We calculate the maximum atomic spin moments of 12 crystals of space group P321 with r2SCAN, using VASP, and collect the results in the table below. We take the structures from an earlier relaxation with PBE+U. We take the mean atomic mass from the formula, not from the calculations.

| crystal | max. spin moment of an atom (μB) | mean atomic mass (u) |
|---|---|---|
| Ba3NiGe5O14 | 1.70 | 46.0 |
| NaAlNiF6 | 1.79 | 24.7 |
| LiNi6Ag2F18 | 1.79 | 34.0 |
| LiInCoF6 | 2.78 | 32.7 |
| AlTlCoF6 | 2.79 | 44.9 |
| La3MnAl5O14 | 2.90 | 36.1 |
| NaCdCoF6 | 3.23 | 34.3 |
| Mn4Al2In3O14 | 3.69 | 36.6 |
| La3TiMn5O14 | 4.07 | 41.9 |
| Ba3MnGe5O14 | 4.54 | 45.8 |
| MnSb2O6 | 4.56 | 43.8 |
| MnFe2Cu6F18 | 4.57 | 33.0 |

- Sorting by maximum atomic spin moment does not bring the mean atomic mass values into any clear order.
- A nearly equal maximum atomic spin moment (2.78 μB for LiInCoF6, 2.79 μB for AlTlCoF6) does not bring a similar mean atomic mass here, since the values are 32.7 u and 44.9 u.
- The 3 crystals that contain nickel have a mean maximum atomic spin moment of 1.76 μB, the others one of 3.68 μB.